The table lists formation energy, volume per atom and density of states near the Fermi level for 9 crystals that contain silver, calculated with PBE in VASP.

```
crystal     structure  formation energy (eV/atom)  volume per atom (Å³)  DOS within 0.2 eV of the Fermi level (states/eV per atom)
GaAgTe2       P-42_1m                       −0.07                  27.0                                                      0.391
Ag2AuSn            Pm                       −0.06                  19.5                                                      0.297
AgRu3            Immm                        0.57                  15.2                                                      1.261
Cu2AgAuSn4       P3m1                       −0.06                  21.6                                                      0.374
Ta2Co3Ag         R-3m                        0.16                  13.9                                                      1.291
MgAg2SnSe4       C2/m                       −0.44                  22.5                                                      0.344
CuAgGeTe3          Cm                       −0.09                  29.9                                                      0.211
LaCuAg          P-6m2                       −0.24                  23.2                                                      0.716
NiCuAg4Sb2       Pmm2                        0.09                  17.9                                                      0.360
```

Sorting by formation energy roughly reverses the order by volume per atom, with smaller volumes per atom mostly among crystals of higher formation energy. The tendency fails for GaAgTe2 compared with MgAg2SnSe4. Its formation energy is higher (−0.07 eV/atom against −0.44 eV/atom), but its volume per atom is larger (27.0 Å³ against 22.5 Å³).

Whether each of these crystals can actually be made is not settled by such calculations, and some are purely hypothetical.